## Computed volume per atom and band gap of crystals that contain sulfur

The table below lists the volume per atom and band gap of 9 crystals that contain sulfur, calculated with r2SCAN+D3(BJ) in VASP 6.6.1.

```json
[
  {"crystal": "Ga2SeS (C2/m)", "volume per atom (Å³)": 23.06, "band gap (eV)": 1.68},
  {"crystal": "Ga2TeS (R3m)", "volume per atom (Å³)": 25.84, "band gap (eV)": 0.97},
  {"crystal": "Sc2Te2S (Cm)", "volume per atom (Å³)": 26.77, "band gap (eV)": 0.29},
  {"crystal": "Hf2TeSe2S (Pm)", "volume per atom (Å³)": 26.12, "band gap (eV)": 0.27},
  {"crystal": "BiSbS3 (Immm)", "volume per atom (Å³)": 24.55, "band gap (eV)": 0.00},
  {"crystal": "Hf2SnTeS5 (P3m1)", "volume per atom (Å³)": 23.74, "band gap (eV)": 0.00},
  {"crystal": "TaWS4 (P-3m1)", "volume per atom (Å³)": 18.70, "band gap (eV)": 0.00},
  {"crystal": "Ba2AuSbS4 (Pmmm)", "volume per atom (Å³)": 28.24, "band gap (eV)": 0.00},
  {"crystal": "TaMoTe2S2 (P3m1)", "volume per atom (Å³)": 22.16, "band gap (eV)": 0.00}
]
```

Across these crystals, the volume per atom gave no useful indication of the band gap. Of all entries, Ba2AuSbS4 had the largest volume per atom (28.24 Å³) and TaWS4 the smallest (18.70 Å³).